# Table of refractive index at 193 nm, reflectance at 589 nm and extinction coefficient at 193 nm for crystals that contain sulfur

The data set covers 6 crystals that contain sulfur. For each of them the table gives the refractive index at 193 nm, reflectance at 589 nm and extinction coefficient at 193 nm, calculated with mTASK in VASP. I took the crystal structures as relaxed with r2SCAN and did not relax them again.

```
crystal,refractive index at 193 nm,reflectance at 589 nm (%),extinction coefficient at 193 nm
HgS (rock salt),1.090,29.3,1.516
CdHg3S4 (Pm-3m),1.261,26.1,1.811
CdHgS2 (P4/mmm),1.382,23.2,2.022
Cd3HgS4 (Pm-3m),1.422,21.1,2.135
CdS (rock salt),1.480,19.7,2.355
Ga2TeSeS (Cc),2.199,17.0,1.478
```

Sorted by refractive index at 193 nm, the crystals stand in exactly the reverse order of the one by reflectance at 589 nm, without exception. I find the highest refractive index at 193 nm for Ga2TeSeS (2.199) and the lowest refractive index at 193 nm for HgS (1.090).